**Crystals of three elements compared by Sommerfeld coefficient and maximum instantaneous d-shell moment**

Below are Sommerfeld coefficient and maximum instantaneous d-shell moment of 12 crystals of three elements. None of the values is measured. They were computed in w2dynamics with PBEsol+DMFT. All crystal structures come from an earlier relaxation with r2SCAN. The DMFT results are for the paramagnetic state at 600 K. Mean atomic mass comes from the chemical formula, not from the calculations.

| crystal | structure | Sommerfeld coefficient γ (mJ/(K²·mol of atoms)) | mean atomic mass (u) | max. instantaneous moment of a d shell (μB) |
|---|---|---|---|---|
| ZrTi3N4 | Pmmm | 1.1 | 36.4 | 1.44 |
| Cr4BC | I422 | 2.5 | 38.5 | 1.90 |
| Ti2TaSi6 | C222 | 0.8 | 49.5 | 1.63 |
| V6SiSn | Pm-3 | 5.9 | 56.6 | 1.91 |
| Zr3MoSi2 | Fmm2 | 1.6 | 71.0 | 1.79 |
| HfTi2N | Cmmm | 1.0 | 72.1 | 1.57 |
| NiCu2Sn | Amm2 | 1.2 | 76.1 | 0.95 |
| HfMo2N | Cmmm | 2.2 | 96.1 | 1.76 |
| InNiSn | half-Heusler | 0.9 | 97.4 | 0.94 |
| Ti2InW | P4/mmm | 1.8 | 98.6 | 1.61 |
| AlPtMo6 | Pm-3 | 1.3 | 99.7 | 1.77 |
| HfMoSi | Ima2 | 1.1 | 100.8 | 1.76 |

At the top of the Sommerfeld coefficient range is V6SiSn, with 5.9 mJ/(K²·mol of atoms). At the bottom is Ti2TaSi6, with 0.8 mJ/(K²·mol of atoms). The maximum instantaneous d-shell moment and the Sommerfeld coefficient tend to rise together. Crystals with a larger maximum instantaneous d-shell moment mostly have a larger Sommerfeld coefficient. Compare Ti2TaSi6 with NiCu2Sn. The maximum instantaneous d-shell moment of Ti2TaSi6 is larger, at 1.63 μB against 0.95 μB. The Sommerfeld coefficient of Ti2TaSi6 is smaller, at 0.8 mJ/(K²·mol of atoms) against 1.2 mJ/(K²·mol of atoms). This breaks the trend. One more case is HfMoSi against Ti2InW. For maximum instantaneous d-shell moment, HfMoSi has 1.76 μB and Ti2InW has 1.61 μB. For Sommerfeld coefficient, HfMoSi has 1.1 mJ/(K²·mol of atoms) and Ti2InW has 1.8 mJ/(K²·mol of atoms). HfMoSi thus combines the larger maximum instantaneous d-shell moment with the smaller Sommerfeld coefficient. Compare Cr4BC and V6SiSn. Their maximum instantaneous d-shell moments are 1.90 μB and 1.91 μB, nearly equal. Their Sommerfeld coefficients are 2.5 mJ/(K²·mol of atoms) and 5.9 mJ/(K²·mol of atoms), clearly apart.